The table lists the ionisation energy, band gap and surface energy of 8 films that contain magnesium, calculated with r2SCAN in VASP.

```
crystal         crystal structure    film  ionisation energy (eV)  band gap (eV)  surface energy (J/m²)
MgZn2N2(11-20)              P-3m1   9.9 Å                   4.524            0.8                  1.697
Mg5ZnO6(100)                 C2/m   6.3 Å                   5.217            3.6                  1.084
MgS(001)                rock salt  12.9 Å                   5.746            3.4                  0.498
MgO(110)                rock salt  19.3 Å                   4.834            2.7                  2.515
MgGeP2(010)                Pna2_1   4.1 Å                   5.960            1.8                  0.645
MgZnSe2(11-20)               P3m1   6.2 Å                   6.217            3.0                  0.454
MgPbSe2(11-20)               R-3m   4.1 Å                   5.490            2.7                  0.245
MgCdSe2(11-20)                R3m   6.5 Å                   6.095            2.5                  0.476
```

The ionisation energy is highest for MgZnSe2(11-20) and lowest for MgZn2N2(11-20), with values of 6.217 eV and 4.524 eV. The surface energy mostly runs against the ionisation energy. A crystal whose ionisation energy is higher usually has a lower surface energy. The tendency does not hold for MgGeP2(010) and MgPbSe2(11-20). With an ionisation energy of 5.960 eV against 5.490 eV, MgGeP2(010) still has a surface energy of 0.645 J/m², which is higher than the 0.245 J/m² of MgPbSe2(11-20). Crystals that contain selenium (3 of them) average 5.934 eV in ionisation energy, compared with 5.256 eV for the remaining entries.